The table holds calculated band gap and effective hole mass. It covers 17 crystals that contain lutetium. The method is r2SCAN, and the program is VASP. The crystal structures were relaxed with PBEsol before these calculations. The column of mean atomic mass comes from the chemical formula alone.

```
crystal,structure,band gap (eV),hole mass (mₑ),mean atomic mass (u)
LuPO4,I4_1/amd,6.81,3.02,45
LuYAl2O6,R32,5.95,0.93,41
LuScSi2O7,C2,5.40,2.80,35
LaLu2YO6,Pmn2_1,5.00,1.19,67
GdLuO3,P3m1,4.50,0.91,76
LuNbO4,I4_1/amd,4.47,1.52,55
LuYAl2O6,P-3m1,4.44,1.18,41
LuScTaNbO8,P2,4.16,2.09,52
LuYO3,R-3c,3.70,0.93,62
LaLuSc2O6,P-3m1,3.57,1.94,50
LuVO4,I4_1/amd,3.26,6.86,48
Lu2TaNbSi4O16,P-4m2,3.26,2.46,41
LuTaO4,P-4m2,2.90,1.30,70
LuVO4,I4_1/a,2.86,2.07,48
K2LuAgI6,Fm-3m,2.70,0.49,112
KLuSn2O6,P4/mmm,2.15,1.51,55
RbLuTe2,R-3m,1.60,0.32,129
```

Crystals with a larger effective hole mass mostly have a lower mean atomic mass. Compare LuScTaNbO8 with LuYAl2O6 (R32). The effective hole mass of LuScTaNbO8, 2.09 mₑ, is larger than the 0.93 mₑ of LuYAl2O6 (R32). The mean atomic mass of LuScTaNbO8, 52 u, is higher than the 41 u of LuYAl2O6 (R32). This goes against the tendency. The effective hole mass ranges from 0.32 mₑ for RbLuTe2 to 6.86 mₑ for LuVO4 (I4_1/amd).